Using VASP with revTPSS, volume per atom, effective electron mass and band gap were calculated for 10 crystals that contain arsenic. The table gives the results. Unlike the other columns, the mean atomic mass needs no calculation, only the formula.

```
crystal,volume per atom (Å³),electron mass (mₑ),band gap (eV),mean atomic mass (u)
Sr3SbAs (Pm-3m),39.540,0.05,0.3,91.9
Al2In2SbAsP2 (Pm),25.782,0.11,0.5,67.8
Al4SbAs2P (R3m),23.862,0.32,0.4,51.3
Al5As4P (R3m),22.478,0.31,1.4,46.6
Ga3InAsP3 (Cm),22.223,0.08,1.0,61.5
Al2AsP (R3m),21.746,0.31,1.4,40.0
Al3B2As3P2 (Imm2),18.124,0.36,0.5,38.9
Nb4Fe4Sb3As (P-43m),16.662,0.28,0.5,86.3
Nb4Fe4SbAs3 (P-43m),15.635,0.29,0.5,78.5
As2O3 (P-3m1),11.545,0.28,0.7,39.6
```

The effective electron mass ranges from 0.05 mₑ for Sr3SbAs to 0.36 mₑ for Al3B2As3P2. Broadly, where the effective electron mass is larger, the mean atomic mass is lower.

Not every pair fits. Al4SbAs2P has 0.32 mₑ for the effective electron mass and As2O3 has 0.28 mₑ, but the mean atomic mass of Al4SbAs2P (51.3 u) is higher than that of As2O3 (39.6 u). Likewise for Nb4Fe4Sb3As against Ga3InAsP3: the effective electron mass of Nb4Fe4Sb3As is larger, 0.28 mₑ against 0.08 mₑ, yet its mean atomic mass is higher, 86.3 u against 61.5 u.